Electron affinity and ionisation energy of single layers that contain sulfur

Here we have 11 single layers that contain sulfur. For each one, the electron affinity and ionisation energy were calculated with rSCAN in GPAW 26.7.0. The geometries were fixed in advance. They had been relaxed with PBE.

```
crystal     electron affinity (eV)  ionisation energy (eV)
HfTeS                          4.7                     4.8
Hf4Te4SeS3                     4.8                     4.8
Hf4Te4Se3S                     4.8                     4.9
NbIrS4                         5.1                     5.4
Ga3TeS2                        3.9                     6.0
Ga3TeSeS                       3.9                     6.0
WMoS4                          6.0                     6.0
NbVS4                          6.0                     6.2
PtSnS4                         5.1                     6.5
TiSnS4                         6.5                     6.8
HfSnS4                         6.4                     7.0
```

5 of the crystals contain tellurium. Their average electron affinity comes to 4.4 eV. The other crystals average 5.8 eV. Now compare the ionisation energy with the electron affinity. Crystals whose ionisation energy is higher mostly have a larger electron affinity too. This is a tendency, not a strict rule.

Not every pair follows this. For Ga3TeS2, the ionisation energy is 6.0 eV, above the 4.8 eV of Hf4Te4SeS3. But the electron affinity of Ga3TeS2 is 3.9 eV, which is smaller than the 4.8 eV of Hf4Te4SeS3. Here is another exception. Ga3TeSeS has the higher ionisation energy, 6.0 eV against 4.9 eV for Hf4Te4Se3S. Still, its electron affinity is smaller: 3.9 eV against 4.8 eV.